Calculations with revPBE in GPAW supply the maximum atomic spin moment, density and volume per atom of 11 crystals of two elements, which the following table sets side by side.

<table>
<tr><th>crystal</th><th>max. spin moment of an atom (μB)</th><th>density (g/cm³)</th><th>volume per atom (Å³)</th></tr>
<tr><td>FePt3 (Cu3Au type)</td><td>3.25</td><td>17.55</td><td>15.17</td></tr>
<tr><td>VPt3 (Cu3Au type)</td><td>1.44</td><td>17.33</td><td>15.24</td></tr>
<tr><td>Fe3Pt (Cu3Au type)</td><td>2.78</td><td>11.23</td><td>13.41</td></tr>
<tr><td>FeCo (CsCl type)</td><td>2.85</td><td>8.06</td><td>11.83</td></tr>
<tr><td>GaFe3 (Cu3Au type)</td><td>2.40</td><td>7.82</td><td>12.60</td></tr>
<tr><td>VFe (CsCl type)</td><td>1.37</td><td>7.20</td><td>12.31</td></tr>
<tr><td>CoSi (CsCl type)</td><td>0.66</td><td>6.54</td><td>11.05</td></tr>
<tr><td>TiCo (CsCl type)</td><td>1.01</td><td>6.53</td><td>13.58</td></tr>
<tr><td>AlCo (WC type)</td><td>0.77</td><td>5.67</td><td>12.58</td></tr>
<tr><td>AlFe (CsCl type)</td><td>0.76</td><td>5.65</td><td>12.17</td></tr>
<tr><td>Al2Co (CdI2 type)</td><td>0.69</td><td>4.47</td><td>13.97</td></tr>
</table>

The largest maximum atomic spin moment belongs to FePt3 (3.25 μB) and the smallest to CoSi (0.66 μB). Where the maximum atomic spin moment is larger, the density tends to be higher too. The trend does not hold for FeCo and VPt3. The maximum atomic spin moment of FeCo (2.85 μB) exceeds that of VPt3 (1.44 μB), while the density of FeCo (8.06 g/cm³) is lower than the 17.33 g/cm³ of VPt3. Among the crystals, 6 contain iron. Their mean maximum atomic spin moment is 2.23 μB, against 0.91 μB for all the others.